Each of the 14 point defects in crystals that contain selenium in the table was calculated with PBE in VASP 6.6.1, and the columns give the gap between filled and empty levels and maximum shift of a host atom that came out.

| crystal | crystal structure | defect | gap between filled and empty levels (eV) | max. shift of a host atom (Å) |
|---|---|---|---|---|
| BiSb3Te3Se3 | – | Se-on-Te antisite (site 3 of 3), sheet, cell of 20 atoms | 0.5 | 0.05 |
| Cd2SeS | R3m | Se-on-S antisite, cell of 28 atoms | 0.6 | 0.09 |
| Al2SeS | Pmn2_1 | Se-on-S antisite, cell of 32 atoms | 1.8 | 0.11 |
| Cd4Hg2Se3S3 | P3m1 | Li interstitial, cell of 37 atoms | 0.0 | 0.13 |
| BiSbTe2Se | – | Se vacancy (next to 4 Bi and 2 Sb), sheet, cell of 19 atoms | 0.3 | 0.18 |
| Pb5SeS4 | C2/m | Pb vacancy (next to 4 S and 2 Se), cell of 29 atoms | 0.0 | 0.20 |
| Mg3TeSeS | P3m1 | Mg vacancy (next to 1 Se and 3 Te), cell of 53 atoms | 0.0 | 0.36 |
| Cd3SeS2 | P3m1 | Se vacancy, cell of 23 atoms | 1.0 | 0.49 |
| Sb4Te5Se | Cm | Te vacancy (site 5 of 5), cell of 29 atoms | 0.3 | 0.54 |
| KAg3Se2 | C2/m | Ag vacancy (next to 7 Ag and 3 Se), cell of 35 atoms | 0.0 | 0.62 |
| Cd5TeSe4 | R3m | Se vacancy (site 1 of 4), cell of 29 atoms | 0.5 | 0.70 |
| MgZnSeS | P3m1 | Se vacancy (site 4 of 4), cell of 47 atoms | 1.6 | 0.96 |
| Zn6SeS5 | P3m1 | Se interstitial, cell of 37 atoms | 0.9 | 1.09 |
| HgCdSe2 | P3m1 | Se vacancy (next to 1 Cd and 3 Hg), cell of 35 atoms | 0.5 | 1.75 |

For this set of crystals there is no obvious connection between the gap between filled and empty levels and the maximum shift of a host atom. The largest maximum shift of a host atom belongs to the Se vacancy in HgCdSe2 (1.75 Å), the smallest maximum shift of a host atom to the Se-on-Te antisite in BiSb3Te3Se3 (0.05 Å).